Runs in UPET with PET-OMat-S+D3(BJ) gave the formation energy, density and volume per atom of the 9 crystals of space group Cm that contain nitrogen listed in the table. The mean atomic mass in the table was not calculated in these runs. It follows from the formula.

| crystal | formation energy (eV/atom) | mean atomic mass (u) | density (g/cm³) | volume per atom (Å³) |
|---|---|---|---|---|
| BiPN2Cl4 | -0.338 | 51.2 | 3.352 | 25.4 |
| Ga2InN3 | -0.378 | 49.4 | 6.385 | 12.8 |
| ScAlIn2N4 | -0.786 | 44.7 | 5.330 | 13.9 |
| Al2Ga3InN6 | -0.795 | 38.5 | 5.430 | 11.8 |
| AlB5AsN5 | -0.924 | 18.8 | 2.507 | 12.5 |
| GaAlN2 | -1.082 | 31.2 | 4.728 | 11.0 |
| ScAlInN3 | -1.083 | 38.1 | 4.768 | 13.3 |
| YSc2GaN4 | -1.525 | 38.1 | 5.382 | 11.7 |
| YSc5GaN7 | -1.776 | 34.4 | 4.962 | 11.5 |

At the top of the range for volume per atom stood BiPN2Cl4 with 25.4 Å³, and at the bottom stood GaAlN2 with 11.0 Å³. In most cases, a crystal with a larger volume per atom also showed a higher mean atomic mass.

AlB5AsN5 and YSc2GaN4 were one exception. Although AlB5AsN5 had the larger volume per atom (12.5 Å³, against 11.7 Å³ for YSc2GaN4), its mean atomic mass of 18.8 u was lower than the 38.1 u of YSc2GaN4. Averaged over the 5 crystals that contain gallium, the volume per atom was 11.8 Å³, against 16.3 Å³ for the rest.